Exercise: bulk modulus, elastic constant C33, elastic constant C13 and estimated Vickers hardness for crystals that contain germanium

This exercise uses 9 crystals that contain germanium. Their bulk modulus, elastic constant C33, elastic constant C13 and estimated Vickers hardness come from calculations with MACE-MPA-0 in MACE.

| crystal | bulk modulus (GPa) | C33 (GPa) | C13 (GPa) | estimated Vickers hardness (GPa) |
|---|---|---|---|---|
| Si2Ge3Sn (I-4m2) | 63.8 | 86.4 | 51 | 4.25 |
| SiGe7Sn2 (R3m) | 63.2 | 117.3 | 37 | 4.37 |
| Si4GeC (P3m1) | 84.8 | 193.2 | 65 | 5.12 |
| Ge11C (P3m1) | 68.1 | 128.9 | 35 | 5.50 |
| GeSn6C5 (P31m) | 109.4 | 178.5 | 70 | 6.50 |
| SiGe3 (P-4m2) | 76.4 | 116.2 | 56 | 6.57 |
| SiGe (P-3m1) | 78.0 | 157.3 | 38 | 6.77 |
| GeC (wurtzite) | 176.9 | 385.0 | 69 | 16.46 |
| Si7GeC8 (R3m) | 209.6 | 503.3 | 61 | 23.03 |

The elastic constant C33 and the bulk modulus mostly rise together. A crystal with a higher elastic constant C33 usually has a higher bulk modulus. SiGe7Sn2 has a higher elastic constant C33 than Si2Ge3Sn (117.3 GPa against 86.4 GPa). Yet its bulk modulus is lower: 63.2 GPa against 63.8 GPa.

Si7GeC8 has the highest elastic constant C33 in the table, 503.3 GPa. The lowest elastic constant C33 belongs to Si2Ge3Sn, with 86.4 GPa. Now group the crystals. Those that contain carbon number 5. Their elastic constant C33 averages 277.8 GPa, against 119.3 GPa for the others.